Table of maximum gap near the Fermi level and defect formation energy for point defects in crystals that contain oxygen

The following table gives maximum gap near the Fermi level and defect formation energy for 10 point defects in crystals that contain oxygen. Each value is a calculated one. The method is PBE, and the program is Quantum ESPRESSO.

| crystal | crystal structure | defect | max. gap near the Fermi level (eV) | defect formation energy (eV) |
|---|---|---|---|---|
| SiO2 | P4_2/mnm | O interstitial, cell of 25 atoms | 5.1 | 5.54 |
| Al3GaO6 | R3 | Al-on-Ga antisite, cell of 40 atoms | 4.7 | -2.98 |
| SiGeO4 | Cmmm | Ge-on-Si antisite, cell of 48 atoms | 2.7 | 3.06 |
| AlGa3O6 | Cm | Al-on-Ga antisite (site 3 of 3), cell of 30 atoms | 2.6 | -2.87 |
| CdAl2O4 | spinel | Cd vacancy, cell of 27 atoms | 2.5 | 4.80 |
| Cs2TiGe3O9 | P6_3/m | O vacancy (next to 2 Ge), cell of 29 atoms | 2.4 | 3.60 |
| TaNbO5 | Pmm2 | O vacancy (site 2 of 7), cell of 27 atoms | 2.3 | 5.62 |
| Li2HfWO6 | R3 | W-on-Li antisite (3-fold site), cell of 40 atoms | 2.1 | 4.58 |
| KAlMo2O8 | P-3m1 | Mo interstitial, cell of 37 atoms | 1.9 | 4.59 |
| Ba3ZrSnO7 | I4mm | O vacancy (next to 1 Sn and 1 Zr), cell of 23 atoms | 0.8 | 4.35 |

The smallest maximum gap near the Fermi level belongs to the O vacancy in Ba3ZrSnO7 (0.8 eV). The largest belongs to the O interstitial in SiO2 (5.1 eV). Knowing the defect formation energy of a crystal here says little about its maximum gap near the Fermi level. With 5.54 eV and 5.62 eV, the O interstitial in SiO2 and the O vacancy in TaNbO5 hardly differ in defect formation energy. In maximum gap near the Fermi level they clearly do, with 5.1 eV and 2.3 eV.

All defects are neutral, and their energies refer to exchange of atoms with the pure elements.